## Overview of maximum atomic spin moment, change in volume per atom and maximum gap near the Fermi level in iron-doped crystals

All 9 iron-doped crystals in the table were calculated in the unnamed code with PBE, and the maximum atomic spin moment, change in volume per atom and maximum gap near the Fermi level given are the resulting values.

```json
[
  {"crystal": "YScSi2O7", "crystal structure": "C2", "defect": "Fe-doped, cell of 33 atoms", "max. spin moment of an atom (μB)": 2.70, "change in volume (%)": 1.3, "max. gap near the Fermi level (eV)": 1.6},
  {"crystal": "Al3Ga2InN6", "crystal structure": "P1", "defect": "Fe-doped, cell of 36 atoms", "max. spin moment of an atom (μB)": 3.44, "change in volume (%)": 0.6, "max. gap near the Fermi level (eV)": 1.1},
  {"crystal": "Ba2TiSnO6", "crystal structure": "Pmm2", "defect": "Fe-doped, cell of 40 atoms", "max. spin moment of an atom (μB)": 2.75, "change in volume (%)": 0.3, "max. gap near the Fermi level (eV)": 0.9},
  {"crystal": "GaAlN2", "crystal structure": "P3m1", "defect": "Fe-doped, cell of 32 atoms", "max. spin moment of an atom (μB)": 3.44, "change in volume (%)": 0.1, "max. gap near the Fermi level (eV)": 0.7},
  {"crystal": "Si3GeO8", "crystal structure": "Immm", "defect": "Fe-doped, cell of 36 atoms", "max. spin moment of an atom (μB)": 1.46, "change in volume (%)": 1.0, "max. gap near the Fermi level (eV)": 0.6},
  {"crystal": "Ti2CoNiO6", "crystal structure": "R3", "defect": "Fe-doped, cell of 40 atoms", "max. spin moment of an atom (μB)": 3.49, "change in volume (%)": 0.1, "max. gap near the Fermi level (eV)": 0.5},
  {"crystal": "SrMn2O4", "crystal structure": "I4_1/a", "defect": "Fe-doped, cell of 28 atoms", "max. spin moment of an atom (μB)": 2.97, "change in volume (%)": -0.1, "max. gap near the Fermi level (eV)": 0.4},
  {"crystal": "ScInN2", "crystal structure": "R-3m", "defect": "Fe-doped, cell of 32 atoms", "max. spin moment of an atom (μB)": 3.57, "change in volume (%)": -1.3, "max. gap near the Fermi level (eV)": 0.2},
  {"crystal": "MnS", "crystal structure": "R-3m", "defect": "Fe-doped, cell of 28 atoms", "max. spin moment of an atom (μB)": 4.08, "change in volume (%)": -0.8, "max. gap near the Fermi level (eV)": 0.2}
]
```

Crystals with a larger change in volume per atom mostly show a larger maximum gap near the Fermi level as well, with some exceptions. One exception is Fe-doped Si3GeO8 against Fe-doped Ba2TiSnO6: Fe-doped Si3GeO8 has the larger change in volume per atom (1.0 % against 0.3 %), yet its maximum gap near the Fermi level is smaller, at 0.6 eV compared with 0.9 eV.